## Table of mean nearest-neighbour distances for crystals that contain silicon

This entry lists 12 crystals that contain silicon together with their mean nearest-neighbour distances, which I obtained from PET-OMAD-S calculations in UPET. I did not calculate the mean atomic mass. It comes from the chemical formula alone.

| crystal | structure | mean atomic mass (u) | mean nearest-neighbour distance (Å) |
|---|---|---|---|
| TiNbSi2Ge2 | F222 | 57 | 2.5744 |
| Co4Si3Ge | R3 | 49 | 2.3122 |
| SiGe4 | C2/m | 64 | 2.4103 |
| SiO2 | P4_32_12 | 20 | 1.6207 |
| SiGeO4 | I-4 | 27 | 1.6496 |
| CdSiN2 | R3m | 42 | 1.8324 |
| Si9SnC2 | P3 | 33 | 2.0044 |
| Si5C3 | Pm | 22 | 1.8218 |
| SiGeSn2Se8 | P-1 | 81 | 2.5190 |
| Nb2W2Si3Ge | Pmm2 | 89 | 2.5510 |
| Si7GeC8 | F-43m | 23 | 1.8911 |
| BaHfInSi2 | Cmmm | 97 | 2.7471 |

The largest mean nearest-neighbour distance here belongs to BaHfInSi2, at 2.7471 Å. At the other end is SiO2, with 1.6207 Å. I see the mean nearest-neighbour distance and the mean atomic mass rising together in most cases: a crystal with a larger mean nearest-neighbour distance usually has a higher mean atomic mass. An exception I find is TiNbSi2Ge2, whose mean nearest-neighbour distance (2.5744 Å) is larger than that of SiGeSn2Se8 (2.5190 Å) while its mean atomic mass (57 u) is lower than that of SiGeSn2Se8 (81 u). The mean nearest-neighbour distance hardly differs between TiNbSi2Ge2 (2.5744 Å) and Nb2W2Si3Ge (2.5510 Å), while the mean atomic mass does, 57 u against 89 u.